We report the formation energy and net spin moment per atom of 11 crystals that contain manganese. Each value was calculated with PBE, as implemented in VASP.

\begin{tabular}{lrrr}
\hline
crystal & structure & formation energy (eV/atom) & net moment per atom (μB) \\
\hline
MnCoNiPd & Pmmm & -0.023 & 1.5 \\
Mn2CuBiTe4 & Cm & -0.064 & 1.2 \\
MnNiBi2 & P-3m1 & 0.106 & 1.0 \\
MnInNi4 & P6\_3mc & -0.059 & 0.9 \\
NbMnP2 & P-3m1 & -0.750 & 0.5 \\
LaMn3Ga2 & P6/mmm & -0.159 & 0.3 \\
Sc3MnBC3 & Cm & -0.467 & 0.2 \\
MnAlCoMo & P-43m & -0.227 & 0.2 \\
Mn3Al9P & P6\_3/mmc & -0.263 & 0.1 \\
Mn2WP12 & C2/c & -0.353 & 0.0 \\
TiTaMn4 & C2/m & -0.237 & 0.0 \\
\hline
\end{tabular}

The formation energy mostly increases together with the net spin moment per atom. Compared with TiTaMn4, NbMnP2 has a larger net spin moment per atom (0.5 μB against 0.0 μB) but a lower formation energy (−0.750 eV/atom against −0.237 eV/atom), contrary to the trend. Separating the 3 crystals that contain nickel from the rest gives a mean formation energy of 0.008 eV/atom for this group and −0.315 eV/atom for the remainder.